The following table reports calculated density of states near the Fermi level and degree of spin polarisation near the Fermi level for 8 crystals of four elements, obtained with PBEsol in GPAW.

```
crystal,structure,DOS within 0.2 eV of the Fermi level (states/eV per atom),degree of spin polarisation (%)
CaLu2CrO6,R-3,0.535,100
AlRuBi2O6,R-3m,0.321,85
Fe2Co5Ni2Si,P4/mmm,1.088,53
Mn4AlPd2Bi,Cm,0.896,46
Fe2CoNiB2,Cm,0.932,42
Mn6Zn2SeC,P4/mmm,0.829,36
AlCoNiRu,I-4m2,1.191,29
MnFeCo3Ni3,P-4m2,1.167,1
```

A higher degree of spin polarisation near the Fermi level is, for most of the crystals, accompanied by a lower density of states near the Fermi level. This trend is not without exceptions. Fe2Co5Ni2Si has a higher degree of spin polarisation near the Fermi level than Mn6Zn2SeC (53 % against 36 %), yet its density of states near the Fermi level is higher (1.088 states/eV per atom against 0.829 states/eV per atom).